## Crystals that contain oxygen: shear modulus, density, mean nearest-neighbour distance and Debye temperature

Here are 7 crystals that contain oxygen. The shear modulus, density, mean nearest-neighbour distance and Debye temperature in each row come from MACE-MPA-0 calculations run in MACE.

| crystal | shear modulus (GPa) | density (g/cm³) | mean nearest-neighbour distance (Å) | elastic Debye temperature (K) |
|---|---|---|---|---|
| MgGa2O4 (spinel) | 73 | 5.025 | 2.000 | 574.0 |
| Mg2GeO4 (P-3m1) | 57 | 3.858 | 1.872 | 566.9 |
| Na2TaAsO6 (R-3) | 55 | 5.969 | 1.985 | 456.3 |
| MnFeS2O8 (Amm2) | 29 | 3.310 | 1.590 | 419.6 |
| MgTa2O6 (C2/m) | 50 | 6.964 | 1.905 | 381.3 |
| LaGdSO2 (P3m1) | 54 | 6.418 | 2.470 | 361.4 |
| Y2TeO6 (R-3) | 31 | 4.193 | 1.997 | 336.2 |

The shear modulus ranges from 29 GPa for MnFeS2O8 up to 73 GPa for MgGa2O4. Crystals with a higher shear modulus mostly have a higher Debye temperature too.

Compare LaGdSO2 and MnFeS2O8. The shear modulus of LaGdSO2 is higher, 54 GPa against 29 GPa, but its Debye temperature is lower: 361.4 K against 419.6 K. The 3 crystals that contain magnesium have a mean shear modulus of 60 GPa. The others average 42 GPa.